**Point defects in crystals that contain arsenic: defect formation energy, maximum shift of a host atom and density of states near the Fermi level**

For 6 point defects in crystals that contain arsenic, the defect formation energy, maximum shift of a host atom and density of states near the Fermi level are given in the following table. The values were obtained from calculations with r2SCAN in VASP.

```
crystal,crystal structure,defect,defect formation energy (eV),max. shift of a host atom (Å),DOS within 0.4 eV of the Fermi level (states/eV per atom)
Ag3AsO4,P-43n,"O interstitial, cell of 33 atoms",1.6,0.32,0.38
TaSiAs,P4/nmm,"Si-on-Ta antisite, cell of 24 atoms",4.7,0.10,0.29
CdPd5As,P4/mmm,"Cd interstitial, cell of 29 atoms",0.9,0.14,0.28
CuAsS,Pnma,"Cu-on-As antisite, cell of 24 atoms",0.8,0.20,0.27
TaNbAsP,Cm,"As-on-P antisite (site 1 of 2), cell of 24 atoms",0.7,0.05,0.19
Ga3BAs4,P3m1,"B vacancy, cell of 31 atoms",0.7,0.40,0.16
```

In general, the density of states near the Fermi level tends to be higher where the defect formation energy is higher. This is a tendency, not a strict rule. An exception to this tendency is formed by the Si-on-Ta antisite in TaSiAs and the O interstitial in Ag3AsO4. The defect formation energy of the Si-on-Ta antisite in TaSiAs is higher (4.7 eV against 1.6 eV), yet its density of states near the Fermi level (0.29 states/eV per atom) is lower than that of the O interstitial in Ag3AsO4 (0.38 states/eV per atom). Neutral defects are assumed, and the defect energies are calculated for atoms exchanged with the pure elements.